The table below gives the maximum atomic spin moment and mean nearest-neighbour distance of 7 single layers, as calculated with MS2 in GPAW.

<table>
<tr><th>crystal</th><th>max. spin moment of an atom (μB)</th><th>mean nearest-neighbour distance (Å)</th></tr>
<tr><td>Cr2I2Br3Cl</td><td>2.76</td><td>2.5089</td></tr>
<tr><td>VSe2</td><td>1.00</td><td>2.4902</td></tr>
<tr><td>FeI2</td><td>3.38</td><td>2.8117</td></tr>
<tr><td>Cr2IBr3Cl2</td><td>2.74</td><td>2.4588</td></tr>
<tr><td>NiPS3</td><td>1.48</td><td>2.1261</td></tr>
<tr><td>Cr2Br3Cl3</td><td>2.73</td><td>2.4136</td></tr>
<tr><td>Cr2I3Br3</td><td>2.77</td><td>2.5970</td></tr>
</table>

The maximum atomic spin moment and the mean nearest-neighbour distance broadly rise together: the crystals with a larger maximum atomic spin moment mostly have a larger mean nearest-neighbour distance. An exception is seen with Cr2Br3Cl3 and VSe2: Cr2Br3Cl3 has the larger maximum atomic spin moment (2.73 μB against 1.00 μB), yet its mean nearest-neighbour distance (2.4136 Å) is smaller than that of VSe2 (2.4902 Å). For the 4 crystals that contain iodine, the mean maximum atomic spin moment is 2.91 μB. For the remaining ones, it is 1.74 μB. The maximum atomic spin moment ranges from 1.00 μB for VSe2 to 3.38 μB for FeI2.